For 10 crystals that contain yttrium, the maximum atomic spin moment and density of states near the Fermi level were calculated with PBE using Quantum ESPRESSO 7.5, and the results are collected below. Keep in mind that the mean atomic mass comes straight from the formula, not from the calculations.

```json
[
  {"crystal": "YVO3 (cubic perovskite)", "max. spin moment of an atom (μB)": 0.8, "mean atomic mass (u)": 37.6, "DOS within 0.2 eV of the Fermi level (states/eV per atom)": 0.7},
  {"crystal": "YTiAl2O6 (P-3m1)", "max. spin moment of an atom (μB)": 0.7, "mean atomic mass (u)": 28.7, "DOS within 0.2 eV of the Fermi level (states/eV per atom)": 0.3},
  {"crystal": "YFeO3 (R3c)", "max. spin moment of an atom (μB)": 3.5, "mean atomic mass (u)": 38.5, "DOS within 0.2 eV of the Fermi level (states/eV per atom)": 0.6},
  {"crystal": "YMn2Ge2C (P4/mmm)", "max. spin moment of an atom (μB)": 0.6, "mean atomic mass (u)": 59.3, "DOS within 0.2 eV of the Fermi level (states/eV per atom)": 0.6},
  {"crystal": "YMnAs2 (P4/nmm)", "max. spin moment of an atom (μB)": 1.9, "mean atomic mass (u)": 73.4, "DOS within 0.2 eV of the Fermi level (states/eV per atom)": 0.4},
  {"crystal": "LaYFe2O6 (P4/mmm)", "max. spin moment of an atom (μB)": 2.4, "mean atomic mass (u)": 43.5, "DOS within 0.2 eV of the Fermi level (states/eV per atom)": 0.5},
  {"crystal": "Y2TiCoO6 (P4/mmm)", "max. spin moment of an atom (μB)": 0.6, "mean atomic mass (u)": 38.1, "DOS within 0.2 eV of the Fermi level (states/eV per atom)": 0.2},
  {"crystal": "YCoPb5 (P4/mmm)", "max. spin moment of an atom (μB)": 1.1, "mean atomic mass (u)": 169.1, "DOS within 0.2 eV of the Fermi level (states/eV per atom)": 0.6},
  {"crystal": "BaYFeCuO5 (P4mm)", "max. spin moment of an atom (μB)": 3.3, "mean atomic mass (u)": 47.3, "DOS within 0.2 eV of the Fermi level (states/eV per atom)": 0.2},
  {"crystal": "YFeAsS (P4/nmm)", "max. spin moment of an atom (μB)": 1.9, "mean atomic mass (u)": 62.9, "DOS within 0.2 eV of the Fermi level (states/eV per atom)": 0.6}
]
```

The 4 crystals that contain iron have a mean maximum atomic spin moment of 2.8 μB, the others one of 0.9 μB. The mean atomic mass does not follow the maximum atomic spin moment in any clear way here.

Calculations of this kind do not show whether all of these crystals can actually be made, and some of them exist only on paper.